## Computed work function and surface energy for a set of films that contain ruthenium

The table below lists the work function and surface energy of 8 films that contain ruthenium. All values were calculated with PBEsol in the unnamed code.

| crystal | crystal structure | film | work function (eV) | surface energy (J/m²) |
|---|---|---|---|---|
| Pt3Ru2(10-11) | R-3m | 9.4 Å | 5.179 | 2.646 |
| CoRu(001) | Cmcm | 9.8 Å | 5.157 | 3.091 |
| Al3CuRu2(110) | P4/mmm | 8.6 Å | 4.806 | 2.119 |
| TiAl5Ru6(010) | Cmmm | 19.0 Å | 4.762 | 2.502 |
| CoCu2Ru(11-20) | P3m1 | 7.7 Å | 4.530 | 2.462 |
| YRu2P2(100) | I4/mmm | 6.0 Å | 4.248 | 2.158 |
| ZrRu(110) | CsCl type | 18.3 Å | 4.240 | 2.318 |
| Al4CuRu(100) | I422 | 11.9 Å | 4.173 | 1.851 |

As a general tendency, the work function and the surface energy rise together: crystals whose work function is larger usually have a higher surface energy. One exception is Al3CuRu2(110) compared with CoCu2Ru(11-20): its work function is larger, 4.806 eV against 4.530 eV, but its surface energy of 2.119 J/m² is lower than the 2.462 J/m² of CoCu2Ru(11-20). The surface energy ranges from 1.851 J/m² for Al4CuRu(100) to 3.091 J/m² for CoRu(001). The 3 crystals that contain copper have a mean surface energy of 2.144 J/m², against 2.543 J/m² for the rest.